**Values of density of states near the Fermi level and mean nearest-neighbour distance in films with (001) faces that contain carbon**

We computed the density of states near the Fermi level and mean nearest-neighbour distance of 12 films with (001) faces that contain carbon at the PBE level in Quantum ESPRESSO 7.5, and the table gathers the values.

```
crystal,crystal structure,film,DOS within 0.2 eV of the Fermi level (states/eV per atom),mean nearest-neighbour distance (Å)
NbC(001),rock salt,9.0 Å,0.393,2.1443
Zr2Ta3C5(001),–,"11 Å, Zr at the surface",0.330,2.2335
VC(001),rock salt,16.6 Å,0.574,2.0317
HfC(001),rock salt,7.0 Å,0.160,2.2777
TaC(001),–,"11 Å, Ta at the surface",0.348,2.1854
Ti3CN2(001),Immm,18.2 Å,0.381,2.0961
Ta2VC3(001),Immm,9.3 Å,0.542,2.1151
Zr2Hf3C5(001),–,"12 Å, Zr at the surface",0.152,2.2913
Hf3Nb2C5(001),–,"12 Å, Nb at the surface",0.175,2.1933
Hf2TaC3(001),I4/mmm,6.9 Å,0.248,2.2319
Ta2MoC3(001),–,"13 Å, Mo at the surface",0.429,2.1648
ZrTiC2(001),–,"9 Å, Zr at the surface",0.211,2.1526
```

Of all the entries, VC(001) reaches the highest density of states near the Fermi level (0.574 states/eV per atom), while Zr2Hf3C5(001) has the lowest density of states near the Fermi level (0.152 states/eV per atom). The density of states near the Fermi level and the mean nearest-neighbour distance largely run against each other here: a higher density of states near the Fermi level usually comes with a smaller mean nearest-neighbour distance.

One departure concerns Zr2Ta3C5(001) and Hf3Nb2C5(001). With 0.330 states/eV per atom, Zr2Ta3C5(001) has a higher density of states near the Fermi level than Hf3Nb2C5(001) with 0.175 states/eV per atom, but its mean nearest-neighbour distance is larger: 2.2335 Å compared with 2.1933 Å. The mean density of states near the Fermi level is 0.184 states/eV per atom among the 4 entries that contain hafnium and 0.401 states/eV per atom among those that do not.